Density of states near the Fermi level, basal-plane product of resistivity and mean free path and c-axis Drude plasma energy for a set of crystals that contain carbon

Using GPAW 26.7.0 at the PBEsol level, we obtained the density of states near the Fermi level, basal-plane product of resistivity and mean free path and c-axis Drude plasma energy of 11 crystals that contain carbon, as listed below.

| crystal | structure | DOS within 0.2 eV of the Fermi level (states/eV per atom) | basal-plane product of resistivity and mean free path (×10⁻¹⁶ Ω m²) | c-axis Drude plasma energy (eV) |
|---|---|---|---|---|
| Nb2C | P-3m1 | 0.48 | 18.38 | 3.311 |
| NbMoSiC | P3m1 | 0.70 | 12.37 | 3.753 |
| Hf2C | R-3m | 0.56 | 12.55 | 3.727 |
| Ta2MoC3 | P-3m1 | 0.41 | 8.12 | 6.333 |
| ZrHfAsC | P4/mmm | 0.32 | 12.84 | 5.607 |
| NbVCN | R3m | 0.42 | 7.73 | 3.974 |
| HfTaCN | P4/mmm | 0.31 | 7.56 | 8.056 |
| ZrHfCO | P4/mmm | 0.35 | 8.70 | 7.075 |
| TaGeC2 | R3m | 0.34 | 18.88 | 4.572 |
| Hf2CN | R-3m | 0.22 | 10.14 | 6.756 |
| VMoC2 | P-3m1 | 0.72 | 7.46 | 5.053 |

Across the table, density of states near the Fermi level and c-axis Drude plasma energy broadly move in opposite directions. For VMoC2 and Nb2C, the trend does not hold: the density of states near the Fermi level is 0.72 states/eV per atom for VMoC2 and 0.48 states/eV per atom for Nb2C, whereas the c-axis Drude plasma energy is 5.053 eV and 3.311 eV, respectively, so the c-axis Drude plasma energy of VMoC2 is higher. In Ta2MoC3 and TaGeC2 we find one more exception: Ta2MoC3 has the higher density of states near the Fermi level (0.41 states/eV per atom vs. 0.34 states/eV per atom), while its c-axis Drude plasma energy is higher (6.333 eV vs. 4.572 eV). VMoC2 shows the highest density of states near the Fermi level in the set, 0.72 states/eV per atom, and Hf2CN the lowest, 0.22 states/eV per atom. Averaged over the 3 crystals that contain molybdenum, the density of states near the Fermi level is 0.61 states/eV per atom. The remaining ones average 0.38 states/eV per atom.